Below you'll find the density and volume per atom of 10 crystals of space group I4mm. Everything was calculated in Quantum ESPRESSO 7.5 at the PBEsol level. Just to be clear, the mean atomic mass comes from the formula, not from the calculations.

```
crystal,mean atomic mass (u),density (g/cm³),volume per atom (Å³)
Ti7C3N4,31,5.3,9.54
YSc2Ga2N5,39,5.6,11.43
BaTiCuO4,45,6.0,12.42
BaZrCuO4,51,6.4,13.23
Sr3HfGeO7,52,6.4,13.44
ZrTi3NbN5,40,6.5,10.13
HgSnPb3S5,110,7.5,24.37
BaHfCuO4,63,8.0,13.12
Fe2CoNi2,58,8.9,10.73
NiCu4Ag2,76,9.9,12.67
```

In most cases, a crystal with a higher mean atomic mass also has a larger volume per atom. NiCu4Ag2 and Sr3HfGeO7 don't follow the trend. The mean atomic mass of NiCu4Ag2 is 76 u, that of Sr3HfGeO7 52 u, yet NiCu4Ag2 has the smaller volume per atom: 12.67 Å³ against 13.44 Å³. Of all the crystals listed, HgSnPb3S5 comes out with the largest volume per atom, 24.37 Å³, while Ti7C3N4 has the smallest, 9.54 Å³.